The following table holds calculated substitution energy and density of states near the Fermi level for 9 palladium-doped crystals. The calculations used PBE and were run in CP2K.

```
crystal,crystal structure,defect,substitution energy (eV),DOS within 0.4 eV of the Fermi level (states/eV per atom)
YGa5Co,P4/mmm,"Pd-doped, cell of 28 atoms",-0.452,0.35
CaRh2,cubic Laves,"Pd-doped, cell of 24 atoms",-0.448,1.00
Al3NiCu,P3m1,"Pd-doped, cell of 45 atoms",-0.272,0.21
Al5CuWMo,P4/mmm,"Pd-doped, cell of 32 atoms",0.131,0.26
NiPt4Si5,P3m1,"Pd-doped, cell of 30 atoms",0.473,0.37
CoSi2,fluorite,"Pd-doped, cell of 24 atoms",0.519,0.33
V3Co2NiSi3,P3m1,"Pd-doped, cell of 36 atoms",0.624,0.51
Al3Pt2,P-3m1,"Pd-doped, cell of 30 atoms",0.650,0.20
Ti3Ir,Pm-3n,"Pd-doped, cell of 32 atoms",0.831,1.31
```

The highest substitution energy in the table belongs to Pd-doped Ti3Ir, the lowest substitution energy to Pd-doped YGa5Co. No tendency connects the density of states near the Fermi level with the substitution energy among these crystals. Among the crystals, 3 contain silicon. Their substitution energies average 0.539 eV, those of the others 0.073 eV. Each defect is neutral, and its energy is stated for exchange of atoms with the pure elements.